## Gap between filled and empty levels, outward shift of the neighbours and defect formation energy of point defects in crystals that contain sulfur

Using CP2K with PBEsol, I obtained gap between filled and empty levels, outward shift of the neighbours and defect formation energy for 10 point defects in crystals that contain sulfur. These are listed in the table.

```
crystal     crystal structure                                               defect  gap between filled and empty levels (eV)  mean outward shift of neighbours (Å)  defect formation energy (eV)
LiHS                   Pmc2_1            S vacancy (site 2 of 2), cell of 23 atoms                                      3.42                                  -1.6                           2.3
ZnCd3SeS3                P3m1            S vacancy (site 3 of 3), cell of 31 atoms                                      1.26                                  -0.2                           3.0
Cd2SeS                   P3m1           Se vacancy (site 2 of 2), cell of 31 atoms                                      0.98                                  -0.3                           2.7
ZnCd5Se5S                  Pm    Zn-on-Cd antisite (site 5 of 5), cell of 24 atoms                                      0.42                                  -0.1                          -0.2
Pb4Se3S                  Pmmm     S-on-Se antisite (site 1 of 2), cell of 32 atoms                                      0.12                                   0.0                          -0.1
Cd3TeSeS                 P3m1                   Te-on-S antisite, cell of 24 atoms                                      0.02                                   0.2                           0.3
SnPb5Se2S4               Cmmm           Se vacancy (site 1 of 2), cell of 23 atoms                                      0.00                                  -0.1                           2.0
Ge4Te3S                    Pm  Ge vacancy (next to 2 S and 2 Te), cell of 31 atoms                                      0.00                                   0.1                           0.2
Ge3TeSeS                 P3m1                   Ge-on-S antisite, cell of 24 atoms                                      0.00                                   0.0                           1.4
SnPb3S4                P4/mmm  S vacancy (next to 5 Pb and 1 Sn), cell of 31 atoms                                      0.00                                  -0.1                           2.1
```

The defect formation energy and the outward shift of the neighbours tend to move in opposite directions: a higher defect formation energy usually comes with a smaller outward shift of the neighbours. An exception is the Te-on-S antisite in Cd3TeSeS: its defect formation energy (0.3 eV) is higher than that of the Zn-on-Cd antisite in ZnCd5Se5S (-0.2 eV), yet its outward shift of the neighbours (0.2 Å) is larger than that of the Zn-on-Cd antisite in ZnCd5Se5S (-0.1 Å). I record a further deviation for the S vacancy in ZnCd3SeS3 relative to the S vacancy in LiHS: the defect formation energy of the S vacancy in ZnCd3SeS3 (3.0 eV) is higher than that of the S vacancy in LiHS (2.3 eV), whereas the outward shift of the neighbours of the S vacancy in ZnCd3SeS3 (-0.2 Å) is larger than that of the S vacancy in LiHS (-1.6 Å). Here every defect is neutral, and the energies count atoms as exchanged with the pure elements.